# Table of elastic constant C11, lattice parameter a and Young's modulus for crystals of space group P3m1 that contain tellurium

All values in the table below are results of calculations with SevenNet-l3i5 in SevenNet 0.13.0. They give the elastic constant C11, lattice parameter a and Young's modulus of 7 crystals of space group P3m1 that contain tellurium.

| crystal | C11 (GPa) | a (Å) | Young's modulus (GPa) |
|---|---|---|---|
| Zn4TeSe3 | 75 | 4.137 | 49 |
| AgSbTeSe | 64 | 4.221 | 16 |
| ZnCuTe2 | 58 | 4.249 | 26 |
| Cd6TeS5 | 70 | 4.270 | 40 |
| Cd4TeSe3 | 57 | 4.464 | 34 |
| MgZn2CdTe4 | 58 | 4.500 | 39 |
| Hg4TeSe3 | 54 | 4.508 | 29 |

The elastic constant C11 and the lattice parameter a tend to move in opposite directions across the table. The tendency does not hold for Cd6TeS5 and AgSbTeSe. With an elastic constant C11 of 70 GPa, Cd6TeS5 exceeds AgSbTeSe (64 GPa), but the lattice parameter a of Cd6TeS5, 4.270 Å, is larger than that of AgSbTeSe, 4.221 Å. The series Zn4TeSe3 4.137 Å, Cd4TeSe3 4.464 Å, Hg4TeSe3 4.508 Å differs in one element only, taken from successive periods of the same group. The lattice parameter a increases monotonically along it. The mean lattice parameter a is 4.411 Å over the 3 crystals that contain cadmium and 4.279 Å over the remaining ones. The lattice parameter a ranges from 4.137 Å for Zn4TeSe3 to 4.508 Å for Hg4TeSe3.